## Crystals that contain hydrogen and their calculated volume per atom and density

The volume per atom and density of the 13 crystals that contain hydrogen in the following table are calculated values, obtained with PBE as implemented in the unnamed plane-wave code. The column of mean atomic masses is taken from the formulas and does not come from the calculations.

```
crystal,volume per atom (Å³),density (g/cm³),mean atomic mass (u)
KH4 (Pm-3m),19.9,0.719,8.6
In3H2 (P-3m1),18.8,6.111,69.3
Hf5H2 (I4/m),17.0,12.473,127.8
Tl2Sn2H5 (P6/mmm),16.8,7.148,72.4
Ti2H (Pmmm),13.4,3.992,32.2
GaH3 (P6/mmm),11.5,2.622,18.2
TaH (Pnma),10.3,14.628,91.0
MgH2 (Pbcn),10.1,1.447,8.8
CuH2 (P4/mmm),9.6,3.795,21.9
InFe2H3 (P-3m1),9.4,6.774,38.3
TlH5 (P6mm),9.3,6.255,34.9
HfH5 (P4/mmm),8.1,6.269,30.6
BH8N (Pma2),7.3,0.746,3.3
```

The density ranges from 0.719 g/cm³ for KH4 up to 14.628 g/cm³ for TaH. The mean atomic mass and the density tend to rise together: where the mean atomic mass is higher, the density is mostly higher too. The tendency does not hold for every pair. In3H2 has the higher mean atomic mass (69.3 u against 30.6 u for HfH5), yet its density of 6.111 g/cm³ is lower than that of HfH5, at 6.269 g/cm³.